## Point defects in crystals that contain gallium and their maximum gap near the Fermi level and defect formation energy

The table below lists maximum gap near the Fermi level and defect formation energy for 15 point defects in crystals that contain gallium, all calculated with PBEsol in VASP.

```
crystal       crystal structure                                                defect  max. gap near the Fermi level (eV)  defect formation energy (eV)
Sc2GaInO6                    R3                      O interstitial, cell of 41 atoms                               2.943                           1.5
Ga2AsP                      R3m            Ga vacancy (next to 4 P), cell of 31 atoms                               0.843                           3.9
GaAlN2                   Pmc2_1                      H interstitial, cell of 33 atoms                               1.118                           2.7
GaIn3Cd2O8                 R-3m                     In interstitial, cell of 29 atoms                               0.217                           2.9
Al5Ga3Te4Se4                  –     Se vacancy (site 2 of 3), sheet, cell of 31 atoms                               0.820                           3.3
AlGaSbP                    Pmm2                    P-on-Ga antisite, cell of 32 atoms                               0.223                           1.6
GaS                           –                    S vacancy, sheet, cell of 35 atoms                               1.102                           2.9
AlGa2N3                  P6_3mc                      H interstitial, cell of 49 atoms                               2.291                           3.0
Al5Ga2As7                    C2     Ga-on-Al antisite (site 3 of 3), cell of 28 atoms                               1.286                           0.3
AlGaAsP                    Pmm2                      O interstitial, cell of 33 atoms                               1.232                          -2.1
LiGaTe2                   P-4m2                     Te interstitial, cell of 33 atoms                               0.544                           1.1
GaAlAs2                     R3m  As vacancy (next to 1 Al and 3 Ga), cell of 27 atoms                               0.736                           3.5
GaInO3                      R-3                     In interstitial, cell of 41 atoms                               1.244                           5.8
AlGa4In3P8                   Pm     Ga-on-In antisite (site 1 of 3), cell of 32 atoms                               0.991                          -0.4
AlGaInSb3                  Imm2                   In-on-Ga antisite, cell of 30 atoms                               0.308                           0.1
```

In this set, the maximum gap near the Fermi level does not follow the defect formation energy in any recognizable way.

All defects here are neutral. Their energies refer to atoms exchanged with the pure elements.